Calculations with MACE-MPA-0 in MACE 0.3.16 give the Debye temperature, maximum zone-centre phonon frequency without LO shift, Young's modulus and bulk modulus of 11 crystals that contain zirconium, collected in the table below.

| crystal | elastic Debye temperature (K) | max. phonon at Γ, no LO shift (cm⁻¹) | Young's modulus (GPa) | bulk modulus (GPa) |
|---|---|---|---|---|
| ZrHf7N8 (P-6m2) | 495 | 587 | 375.37 | 265 |
| Sr2ZrHfO6 (C2/m) | 497 | 763 | 212.44 | 154 |
| BaSrZr2O6 (Fm-3m) | 530 | 780 | 218.80 | 153 |
| ZrHf3O8 (C222) | 335 | 702 | 117.42 | 162 |
| PbZrO3 (cubic perovskite) | 417 | 522 | 191.61 | 160 |
| CaZr2PbO6 (Cmmm) | 481 | 706 | 194.38 | 150 |
| Zr2Co3Ni (R-3m) | 366 | 294 | 155.46 | 174 |
| Zr3Ta5N8 (Amm2) | 528 | 650 | 390.92 | 311 |
| ZrHfNbN3 (P2_1/m) | 504 | 546 | 295.92 | 266 |
| Zr3GeO8 (P-43m) | 558 | 712 | 218.99 | 230 |
| Zr3HfS8 (Pm) | 323 | 329 | 87.54 | 72 |

- Looking at Debye temperature alone, Zr3GeO8 leads with 558 K, and Zr3HfS8 trails with 323 K.
- By and large, the higher the Young's modulus, the higher the Debye temperature.
- The tendency has exceptions, among them ZrHf7N8 and BaSrZr2O6. Although the Young's modulus of ZrHf7N8 is higher, at 375.37 GPa against 218.80 GPa, its Debye temperature is lower: 495 K against 530 K.

Whether all of these crystals can be made is a question such calculations do not answer, and a few exist only on paper.